## Band gaps of crystals that contain potassium

For 8 crystals that contain potassium, the table gives the band gaps as calculated with r2SCAN using Quantum ESPRESSO. Structural relaxation preceded these calculations and used PBEsol. Unlike the other columns, the mean atomic mass follows directly from the formula.

| crystal | structure | band gap (eV) | mean atomic mass (u) |
|---|---|---|---|
| KN3 | P4/mmm | 3.99 | 20.28 |
| KLiZnS2 | I-4m2 | 3.15 | 35.11 |
| KCl | rock salt | 5.82 | 37.27 |
| K2AgP | Cmcm | 1.46 | 54.26 |
| KLiTa2O6 | R32 | 2.69 | 50.39 |
| KClF2 | R-3m | 3.79 | 28.14 |
| KLaC2O6 | Pmn2_1 | 4.56 | 29.80 |
| KAgBr2 | P4/mmm | 1.58 | 76.69 |

At 5.82 eV, the band gap of KCl is the largest in the table. That of K2AgP, at 1.46 eV, is the smallest. Crystals with a larger band gap tend to have a lower mean atomic mass, though not in every case. KCl has a larger band gap than KClF2 (5.82 eV against 3.79 eV). Its mean atomic mass, at 37.27 u, is nevertheless higher than the 28.14 u of KClF2.